This table covers 16 films that contain oxygen. The band gap and ionisation energy shown for each were calculated with HSE06@PBE, with GPAW as the code. For the structures, we relied on a prior relaxation with PBEsol.

\begin{tabular}{lrrrr}
\hline
crystal & crystal structure & film & band gap (eV) & ionisation energy (eV) \\
\hline
CaHfO2F2(11-20) & R3m & 5.5 Å & 6.183 & 8.42 \\
AlInO3(11-20) & R3m & 6.5 Å & 3.295 & 7.81 \\
HfO2(100) & P4\_2/nmc & 3.6 Å & 5.649 & 7.25 \\
La2O3(11-20) & P-3m1 & 7.8 Å & 4.073 & 5.06 \\
ZrHfO4(110) & I4\_1/a & 5.4 Å & 4.764 & 6.42 \\
Ge2N2O(110) & Cmc2\_1 & 9.8 Å & 3.345 & 7.52 \\
BAsO4(100) & I-4 & 9.0 Å & 5.000 & 9.80 \\
GeO2(001) & P4\_12\_12 & 5.4 Å & 3.806 & 9.45 \\
ZrGeO4(010) & Cmmm & 16.7 Å & 2.887 & 8.51 \\
GeSnO4(100) & Cmmm & 12.9 Å & 2.336 & 9.34 \\
GaInO3(100) & – & 13 Å, In at the surface & 3.406 & 7.94 \\
AlAgO2(11-20) & R-3m & 4.3 Å & 2.820 & 6.20 \\
ZrO2(001) & P2\_1/c & 10.4 Å & 5.470 & 8.25 \\
LiAlO2(001) & P4\_12\_12 & 7.8 Å & 5.455 & 7.63 \\
Al2O3(0001) & – & 9 Å, Al at the surface & 6.532 & 7.94 \\
MgO(10-10) & P6\_3/mmc & 15.1 Å & 4.684 & 6.53 \\
\hline
\end{tabular}

Comparing the band gap with the ionisation energy across the table shows no clear pattern. The mean ionisation energy is 8.71 eV for the group of 4 crystals that contain germanium, against 7.44 eV outside that group. Looking at the ionisation energy, BAsO4(100) comes out on top with 9.80 eV, and La2O3(11-20) comes last with 5.06 eV.